We calculate the minimum direct gap and mean nearest-neighbour distance of 12 crystals that contain zinc with PBEsol, using GPAW 26.7.0, and collect the values in the table below. We take the mean atomic mass from the formula, not from the calculations.

```
crystal	minimum direct gap (eV)	mean nearest-neighbour distance (Å)	mean atomic mass (u)
ZnBeSe2 (R3m)	2.2	2.280	58.1
Zn2CdTe3 (P3m1)	0.8	2.654	104.3
Mg2Zn4Te3S3 (P3m1)	0.7	2.422	65.8
MgZn2Se3 (P3m1)	1.5	2.458	65.3
K3ZnH5 (I4/mcm)	3.6	2.116	20.9
ZnBeSe2 (P3m1)	2.2	2.285	58.1
ZnCd2C3N6 (C2/m)	2.4	1.497	34.2
MgZn2SeS2 (I-4m2)	1.9	2.374	49.7
MgZnGeO4 (Imma)	1.9	1.937	32.3
Zn5CdS6 (P3m1)	1.6	2.334	52.6
ZnGe2SnO7 (C2)	2.1	1.816	40.1
Zn6Te3SeS2 (P31m)	0.3	2.418	76.5
```

Crystals with a higher mean atomic mass mostly have a larger mean nearest-neighbour distance as well. The tendency does not hold between ZnBeSe2 (R3m) and MgZn2SeS2: the mean atomic mass is 58.1 u for ZnBeSe2 (R3m) and 49.7 u for MgZn2SeS2, but the mean nearest-neighbour distance is 2.280 Å for ZnBeSe2 (R3m) and 2.374 Å for MgZn2SeS2, so ZnBeSe2 (R3m) has the smaller mean nearest-neighbour distance. A further exception is ZnCd2C3N6. Compared with K3ZnH5, it shows a higher mean atomic mass (34.2 u versus 20.9 u) but a mean nearest-neighbour distance that is smaller (1.497 Å versus 2.116 Å). The largest mean nearest-neighbour distance belongs to Zn2CdTe3 (2.654 Å), the smallest to ZnCd2C3N6 (1.497 Å).